**Calculated Young's modulus and maximum zone-centre phonon frequency without LO shift of crystals that contain magnesium**

This table gives calculated values, not measured ones: the Young's modulus and maximum zone-centre phonon frequency without LO shift of 12 crystals that contain magnesium, obtained with MACE-MPA-0+D3(BJ) in MACE.

| crystal | structure | Young's modulus (GPa) | max. phonon at Γ, no LO shift (cm⁻¹) |
|---|---|---|---|
| Mg4ZnO5 | C2/m | 267.39 | 563.46 |
| Mg4GeSnO8 | P2/m | 223.75 | 699.52 |
| MgSiO3 | C2/m | 177.85 | 973.29 |
| MgGeN2 | P3m1 | 172.73 | 805.19 |
| Mg2TiSiO6 | Cm | 168.15 | 893.38 |
| Mg2ScGa3O8 | Cm | 158.28 | 681.05 |
| CaMgO4 | P2_1/c | 109.71 | 813.38 |
| Mg2SnTe3 | Immm | 66.12 | 199.35 |
| Mg2Ga2Te2S3 | P-3m1 | 45.85 | 423.35 |
| Mg2AlAgSe4 | I-42m | 43.19 | 347.92 |
| MgZnCdTe3 | P3m1 | 36.75 | 261.99 |
| Mg2PbI6 | R3m | 23.18 | 294.25 |

A higher maximum zone-centre phonon frequency without LO shift tends to go with a higher Young's modulus in this table. The tendency does not hold between Mg2TiSiO6 and Mg4ZnO5: the maximum zone-centre phonon frequency without LO shift is 893.38 cm⁻¹ for Mg2TiSiO6 and 563.46 cm⁻¹ for Mg4ZnO5, but the Young's modulus is 168.15 GPa for Mg2TiSiO6 and 267.39 GPa for Mg4ZnO5, so Mg2TiSiO6 has the lower Young's modulus.

Another exception involves CaMgO4 and Mg4GeSnO8. The maximum zone-centre phonon frequency without LO shift of CaMgO4 is higher than that of Mg4GeSnO8, at 813.38 cm⁻¹ versus 699.52 cm⁻¹, but its Young's modulus of 109.71 GPa is lower than the 223.75 GPa of Mg4GeSnO8. Of all entries, MgSiO3 reaches the highest maximum zone-centre phonon frequency without LO shift (973.29 cm⁻¹), while Mg2SnTe3 shows the lowest (199.35 cm⁻¹).